Density of states near the Fermi level and maximum atomic spin moment for a set of point defects in crystals that contain thorium

Using the unnamed code with r2SCAN, I obtained density of states near the Fermi level and maximum atomic spin moment for 8 point defects in crystals that contain thorium. These are listed in the table.

```json
[
  {"crystal": "ThReB4", "crystal structure": "Cmmm", "defect": "Fe-doped, cell of 24 atoms", "DOS within 0.4 eV of the Fermi level (states/eV per atom)": 0.24, "max. spin moment of an atom (μB)": 2.6},
  {"crystal": "ThWB4", "crystal structure": "Cmmm", "defect": "Fe-doped, cell of 24 atoms", "DOS within 0.4 eV of the Fermi level (states/eV per atom)": 0.24, "max. spin moment of an atom (μB)": 2.7},
  {"crystal": "ThAl8Fe4", "crystal structure": "I4/mmm", "defect": "Al vacancy (10-fold site), cell of 25 atoms", "DOS within 0.4 eV of the Fermi level (states/eV per atom)": 0.53, "max. spin moment of an atom (μB)": 2.4},
  {"crystal": "ThFe3", "crystal structure": "R-3m", "defect": "11.1% Hf", "DOS within 0.4 eV of the Fermi level (states/eV per atom)": 0.85, "max. spin moment of an atom (μB)": 2.8},
  {"crystal": "Th2Co17", "crystal structure": "R-3m", "defect": "Co vacancy (site 3 of 4), cell of 37 atoms", "DOS within 0.4 eV of the Fermi level (states/eV per atom)": 0.97, "max. spin moment of an atom (μB)": 1.9},
  {"crystal": "ThRu2", "crystal structure": "I4_1/amd", "defect": "Co-doped, +1% biaxial strain in the (001) plane, cell of 24 atoms", "DOS within 0.4 eV of the Fermi level (states/eV per atom)": 0.99, "max. spin moment of an atom (μB)": 1.7},
  {"crystal": "ThFe2", "crystal structure": "cubic Laves", "defect": "12.5% Hf", "DOS within 0.4 eV of the Fermi level (states/eV per atom)": 1.08, "max. spin moment of an atom (μB)": 2.5},
  {"crystal": "Th2Ni17", "crystal structure": "P6_3/mmc", "defect": "Th vacancy (18-fold site), cell of 37 atoms", "DOS within 0.4 eV of the Fermi level (states/eV per atom)": 1.10, "max. spin moment of an atom (μB)": 0.7}
]
```

The maximum atomic spin moment and the density of states near the Fermi level tend to move in opposite directions: a larger maximum atomic spin moment usually comes with a lower density of states near the Fermi level. ThFe3 with 11.1% Hf and Fe-doped ThReB4 are an exception. ThFe3 with 11.1% Hf has the larger maximum atomic spin moment (2.8 μB against 2.6 μB). Yet its density of states near the Fermi level is higher, at 0.85 states/eV per atom against 0.24 states/eV per atom. I also find the tendency broken by ThFe2 with 12.5% Hf and the Co vacancy in Th2Co17. The maximum atomic spin moment of ThFe2 with 12.5% Hf is larger, 2.5 μB compared with 1.9 μB, but its density of states near the Fermi level of 1.08 states/eV per atom is higher than the 0.97 states/eV per atom of the Co vacancy in Th2Co17. For the 3 crystals that contain iron, the maximum atomic spin moment averages 2.6 μB. For all other crystals in the table it averages 1.9 μB. Of all the crystals, ThFe3 with 11.1% Hf has the largest maximum atomic spin moment, at 2.8 μB, and the Th vacancy in Th2Ni17 has the smallest, at 0.7 μB.